Calculated minimum direct gap, lattice parameter c and mean nearest-neighbour distance of crystals with the wurtzite structure

What follows is a table of minimum direct gap, lattice parameter c and mean nearest-neighbour distance for 15 crystals with the wurtzite structure, computed with SIESTA at the PBEsol+D3(BJ) level. No calculation is needed for the mean atomic mass, which is obtained from the composition given by the formula.

```
crystal  mean atomic mass (u)  minimum direct gap (eV)   c (Å)  mean nearest-neighbour distance (Å)
BN                       12.4                      8.4  4.1998                               1.5582
BeO                      12.5                      7.6  4.3569                               1.6404
SiC                      20.0                      3.9  5.0457                               1.8822
AlN                      20.5                      4.3  4.9669                               1.8847
ZnO                      40.7                      1.0  5.1501                               1.9586
GaN                      41.9                      2.0  5.1789                               1.9425
ZnS                      48.7                      2.5  6.1844                               2.3130
CuCl                     49.5                      1.1  6.2067                               2.2610
GaP                      50.3                      1.4  6.3084                               2.3473
AlAs                     51.0                      1.9  6.5663                               2.4497
CdS                      72.2                      1.3  6.6648                               2.5055
MgTe                     76.0                      2.7  7.3210                               2.7588
GaSb                     95.7                      0.2  7.0586                               2.6304
ZnTe                     96.5                      1.5  7.0170                               2.6232
CdTe                    120.0                      0.9  7.4439                               2.7831
```

The mean nearest-neighbour distance ranges from 1.5582 Å for BN up to 2.7831 Å for CdTe. Looking at the lattice parameter c and the mean nearest-neighbour distance side by side, the two tend to increase together: a larger lattice parameter c mostly comes with a larger mean nearest-neighbour distance. Set against AlN, SiC breaks the pattern: with 5.0457 Å its lattice parameter c is larger than the 4.9669 Å of AlN, but with 1.8822 Å its mean nearest-neighbour distance is smaller than the 1.8847 Å of AlN. The mean nearest-neighbour distance increases throughout the series BN 1.5582 Å, AlN 1.8847 Å, GaN 1.9425 Å, in which only one element changes, going down its group.